Density of states near the Fermi level, entropy at 298 K, longitudinal speed of sound and linear thermal expansion coefficient at 300 K computed for crystals of two elements

For 7 crystals of two elements, density of states near the Fermi level, entropy at 298 K, longitudinal speed of sound and linear thermal expansion coefficient at 300 K were computed at the PBEsol level with Quantum ESPRESSO 7.5, as listed below.

| crystal | DOS within 0.2 eV of the Fermi level (states/eV per atom) | entropy at 298 K (J/(K·mol of atoms)) | longitudinal speed of sound (km/s) | linear thermal expansion at 300 K (×10⁻⁶/K) |
|---|---|---|---|---|
| Mo3Ge (Pm-3n) | 0.5 | 28.35 | 6.52 | 6.29 |
| ZrMo2 (cubic Laves) | 0.6 | 31.20 | 5.66 | 4.95 |
| CaGe (Cmcm) | 0.4 | 35.13 | 5.05 | 15.25 |
| Zr3Sn (Pm-3n) | 1.4 | 38.86 | 4.74 | 9.13 |
| MgAg (CsCl type) | 0.3 | 37.80 | 4.32 | 20.39 |
| LiGa3 (Cu3Au type) | 0.3 | 37.20 | 3.94 | 28.01 |
| GePb (zinc blende) | 0.2 | 46.04 | 2.98 | 6.21 |

Of all entries, Zr3Sn reaches the highest density of states near the Fermi level (1.4 states/eV per atom), while GePb has the lowest (0.2 states/eV per atom). Where the longitudinal speed of sound is higher, the density of states near the Fermi level is usually higher too. Mo3Ge and Zr3Sn go against this: Mo3Ge has the higher longitudinal speed of sound (6.52 km/s against 4.74 km/s), yet its density of states near the Fermi level is lower, 0.5 states/eV per atom against 1.4 states/eV per atom.